For this exercise we calculated the volume per atom and shear modulus of 7 crystals that contain sulfur with SevenNet-l3i5, using SevenNet, and collected the results in the table.

| crystal | structure | volume per atom (Å³) | shear modulus (GPa) |
|---|---|---|---|
| GaCuHg2S4 | Ama2 | 22.768 | 20 |
| Zr2TeS3 | R-3m | 25.829 | 17 |
| LaFeSO2 | P4/mmm | 14.755 | 45 |
| Ta9FeCoS6 | P-6 | 18.163 | 27 |
| HgS | wurtzite | 27.116 | 13 |
| AlGa2InS6 | Cm | 22.380 | 16 |
| GaPd3BiS2 | R-3m | 19.154 | 17 |

No crystal in the table exceeds HgS in volume per atom (27.116 Å³), and none falls below LaFeSO2 (14.755 Å³). Crystals with a higher shear modulus mostly have a smaller volume per atom, although this is a tendency rather than a strict rule. GaCuHg2S4 and GaPd3BiS2 go against this. The shear modulus is higher for GaCuHg2S4 (20 GPa) than for GaPd3BiS2 (17 GPa), whereas the volume per atom of GaCuHg2S4, 22.768 Å³, is larger than that of GaPd3BiS2, 19.154 Å³.